**Calculated Poisson's ratio, shear modulus, Debye temperature and longitudinal speed of sound of crystals of two elements**

Consider 15 crystals of two elements. For each of them, Poisson's ratio, shear modulus, Debye temperature and longitudinal speed of sound were calculated with PET-OMat-S, using UPET 0.3.1, and the results are collected in the table.

```
crystal              Poisson's ratio  shear modulus (GPa)  elastic Debye temperature (K)  longitudinal speed of sound (km/s)
Li4Pt (Im-3m)                  0.306                   15                          243.2                                 3.7
CdAu5 (F-43m)                  0.424                   17                          133.3                                 2.9
Cu3Mo2 (P4/nmm)                0.439                   22                          219.7                                 4.7
GaCu7 (Fm-3m)                  0.348                   45                          329.7                                 4.7
NiF2 (rutile)                  0.317                   46                          462.2                                 6.0
FePd (WC type)                 0.334                   60                          345.9                                 5.0
TaPt3 (Cu3Au type)             0.400                   60                          233.1                                 4.3
Si9C (Imm2)                    0.221                   66                          655.8                                 8.7
Ti3N (P6_322)                  0.292                   74                          546.7                                 7.3
HfRu (CsCl type)               0.283                   99                          347.1                                 4.9
TiSi2 (Fddd)                   0.192                  104                          687.5                                 8.2
FeSi2 (P4/mmm)                 0.234                  112                          676.5                                 8.1
CoRh (P4/mmm)                 -0.051                  119                          459.5                                 4.6
Co2Mo (cubic Laves)            0.241                  125                          513.5                                 6.1
SiC (NiAs type)                0.267                  137                          961.2                                10.5
```

Next, set Poisson's ratio against Debye temperature. On the whole, the crystals with a higher Poisson's ratio are those with a lower Debye temperature. Against the tendency, SiC combines a higher Poisson's ratio than CoRh (0.267 against -0.051) with a Debye temperature that is higher (961.2 K against 459.5 K).